Calculated density and lattice parameter a of crystals with the spinel structure

In this round I calculated density and lattice parameter a for 10 crystals with the spinel structure using SevenNet 0.13.0 with SevenNet-0, and I list the values here. The column of mean atomic mass is derived from the formula of each crystal rather than calculated.

| crystal | density (g/cm³) | mean atomic mass (u) | a (Å) |
|---|---|---|---|
| Al2CoO4 | 4.3 | 25.3 | 8.179 |
| Ni2CuO4 | 5.7 | 35.0 | 8.275 |
| Cr2CoO4 | 4.9 | 32.4 | 8.479 |
| Ga2CoO4 | 5.7 | 37.5 | 8.467 |
| Cr2FeS4 | 4.0 | 41.2 | 9.815 |
| Co2CuO4 | 6.1 | 35.1 | 8.106 |
| In2CuO4 | 6.5 | 51.0 | 9.020 |
| MgGa2O4 | 5.0 | 32.5 | 8.460 |
| Al2CuO4 | 4.4 | 25.9 | 8.162 |
| MnIn2O4 | 6.0 | 49.8 | 9.177 |

Of the crystals in the table, Cr2FeS4 has the largest lattice parameter a (9.815 Å) and Co2CuO4 the smallest lattice parameter a (8.106 Å). I see a general tendency for a higher mean atomic mass to go with a larger lattice parameter a. The trend does not hold for Co2CuO4 and Cr2CoO4. Although the mean atomic mass of Co2CuO4 is higher (35.1 u compared with 32.4 u), its lattice parameter a of 8.106 Å is smaller than the 8.479 Å of Cr2CoO4. The mean lattice parameter a differs between the two groups, at 8.308 Å for the 4 crystals that contain cobalt and 8.818 Å for all others.